**Computed minimum optical phonon frequency and Debye temperature for a set of crystals that contain indium**

The table below lists the minimum optical phonon frequency and Debye temperature of 17 crystals that contain indium, as calculated with PBE in Quantum ESPRESSO.

```
crystal	structure	min. optical phonon at Γ (cm⁻¹)	elastic Debye temperature (K)
YSc2In2N5	Immm	93	591
AlGaIn2O6	P-6m2	86	534
ScIn3	Cu3Au type	86	208
LiInO2	P-6m2	173	433
In3BP4	P-43m	70	350
CaLiInF6	P-31c	79	368
La3InSi	Pm-3m	15	203
YAl2InN4	P-42m	134	481
In2O3	R-3c	117	410
Sc4InN5	I4/m	160	730
AlInO3	Cc	100	416
In3As2P	I-4m2	50	249
In2Cd	antifluorite	79	94
AlInCu2O4	C2/m	101	448
ScInN2	Pmmn	108	580
AlIn2As2P	I-4m2	59	292
AlInS3	R3c	83	372
```

Of the crystals in the table, LiInO2 has the highest minimum optical phonon frequency, at 173 cm⁻¹, and La3InSi the lowest minimum optical phonon frequency, at 15 cm⁻¹. As a broad tendency, the crystals with a higher minimum optical phonon frequency are also the ones with a higher Debye temperature, though not in every case.

Not every pair fits the tendency. The minimum optical phonon frequency of LiInO2 (173 cm⁻¹) is higher than that of YSc2In2N5 (93 cm⁻¹), but the Debye temperature of LiInO2, 433 K, is lower than the 591 K found for YSc2In2N5. A mean minimum optical phonon frequency of 60 cm⁻¹ is found for the 3 crystals that contain phosphorus, and one of 101 cm⁻¹ for the remaining crystals.